The table below lists the formation energy and band gap of 14 crystals of space group P-43m, calculated with PBEsol in Quantum ESPRESSO 7.5. The mean atomic mass follows from the chemical formula, so it does not depend on the calculations.

```json
[
  {"crystal": "LaSc3N4", "formation energy (eV/atom)": -1.56, "mean atomic mass (u)": 41.23, "band gap (eV)": 2.08},
  {"crystal": "YSc3Pt4Sb4", "formation energy (eV/atom)": -1.19, "mean atomic mass (u)": 124.26, "band gap (eV)": 0.65},
  {"crystal": "Rb4TiSe4", "formation energy (eV/atom)": -1.17, "mean atomic mass (u)": 78.40, "band gap (eV)": 2.19},
  {"crystal": "Hf3TiNi4Si4", "formation energy (eV/atom)": -0.82, "mean atomic mass (u)": 77.54, "band gap (eV)": 0.72},
  {"crystal": "Rb4RuS4", "formation energy (eV/atom)": -0.72, "mean atomic mass (u)": 63.46, "band gap (eV)": 0.21},
  {"crystal": "Na2Cd3Te4", "formation energy (eV/atom)": -0.49, "mean atomic mass (u)": 99.29, "band gap (eV)": 0.89},
  {"crystal": "In4AsP3", "formation energy (eV/atom)": -0.19, "mean atomic mass (u)": 78.39, "band gap (eV)": 0.30},
  {"crystal": "TiSi3C4", "formation energy (eV/atom)": -0.12, "mean atomic mass (u)": 22.52, "band gap (eV)": 1.82},
  {"crystal": "Nb4Co4SnPb3", "formation energy (eV/atom)": -0.09, "mean atomic mass (u)": 112.31, "band gap (eV)": 0.96},
  {"crystal": "Zr3SiC4", "formation energy (eV/atom)": -0.01, "mean atomic mass (u)": 43.73, "band gap (eV)": 0.00},
  {"crystal": "SiSn7", "formation energy (eV/atom)": 0.06, "mean atomic mass (u)": 107.38, "band gap (eV)": 0.00},
  {"crystal": "Zr3SnC4", "formation energy (eV/atom)": 0.10, "mean atomic mass (u)": 55.05, "band gap (eV)": 0.31},
  {"crystal": "Zr3Ge4Sn", "formation energy (eV/atom)": 0.33, "mean atomic mass (u)": 85.36, "band gap (eV)": 0.00},
  {"crystal": "Hf3Ge4Sn", "formation energy (eV/atom)": 0.41, "mean atomic mass (u)": 118.09, "band gap (eV)": 0.00}
]
```

Among these crystals, Hf3Ge4Sn has the highest formation energy, at 0.41 eV/atom, and LaSc3N4 the lowest, at -1.56 eV/atom. The band gap and the formation energy tend to move in opposite directions: where the band gap is larger, the formation energy is mostly lower. TiSi3C4 and YSc3Pt4Sb4 run against this tendency. TiSi3C4 has the larger band gap of the two (1.82 eV and 0.65 eV), while its formation energy is higher (-0.12 eV/atom and -1.19 eV/atom). The 5 crystals that contain tin have a mean formation energy of 0.16 eV/atom, while the others average -0.70 eV/atom.